Values of effective electron mass and formation energy were calculated for 8 crystals that contain carbon using PBEsol in Quantum ESPRESSO and are tabulated here. Mean atomic masses are taken from the chemical formulas, not from the calculations.

| crystal | structure | electron mass (mₑ) | mean atomic mass (u) | formation energy (eV/atom) |
|---|---|---|---|---|
| SnC | R3m | 0.09 | 65.4 | 0.7596 |
| ZrGeC2 | R3m | 0.41 | 47.0 | 0.2677 |
| GeC5 | P3m1 | 0.45 | 22.1 | 0.7423 |
| MgCN2 | I-42d | 0.75 | 16.1 | −0.5908 |
| SiC3N4 | Pm | 0.75 | 15.0 | 0.1224 |
| BaCO3 | R3m | 0.91 | 39.5 | −2.3415 |
| LiAgCO3 | P1 | 0.98 | 29.1 | −1.3287 |
| AlCuC2O6 | R-3 | 1.23 | 21.1 | −1.6168 |

As a rule, the formation energy falls as the effective electron mass rises, although individual crystals deviate. The tendency does not hold for GeC5 and ZrGeC2. Although GeC5 has a larger effective electron mass (0.45 mₑ against 0.41 mₑ), its formation energy is higher (0.7423 eV/atom against 0.2677 eV/atom). Of the crystals in the table, SnC has the highest formation energy, at 0.7596 eV/atom, and BaCO3 has the lowest formation energy, at −2.3415 eV/atom. Splitting the table, the 3 crystals that contain oxygen give a mean formation energy of −1.7623 eV/atom and the others a mean of 0.2602 eV/atom.